Computed density, volume per atom and density of states near the Fermi level of crystals of space group P2/m that contain molybdenum

We calculated the density, volume per atom and density of states near the Fermi level of 9 crystals of space group P2/m that contain molybdenum with LDA. The calculations were run in VASP, and the results are collected in the table below. Unlike the other columns, the mean atomic mass was not calculated but simply taken from the formula.

```
crystal    mean atomic mass (u)  density (g/cm³)  volume per atom (Å³)  DOS within 0.2 eV of the Fermi level (states/eV per atom)
NbWMo2                    117.2             12.4                 15.68                                                        0.5
NbMo3                      95.2             10.1                 15.61                                                        0.5
TaMo5                     110.1             11.8                 15.44                                                        0.5
AgMo3                      98.9             10.7                 15.38                                                        0.7
WMo7                      106.9             11.7                 15.19                                                        0.6
WMo3                      117.9             12.9                 15.18                                                        0.6
ReMoSe2C2                  77.4              8.5                 15.08                                                        0.4
TiMo3                      83.9              9.3                 14.96                                                        0.8
ReMoC2S2                   61.7              7.4                 13.81                                                        0.4
```

- Among these crystals the density is highest for WMo3 and lowest for ReMoC2S2, with values of 12.9 g/cm³ and 7.4 g/cm³.
- If the rows are arranged by the density, the mean atomic mass rises or falls in step with it from the first row to the last, with no exception.
- A mean density of 12.3 g/cm³ is found for the 3 crystals that contain tungsten, against 9.6 g/cm³ for all other crystals in the table.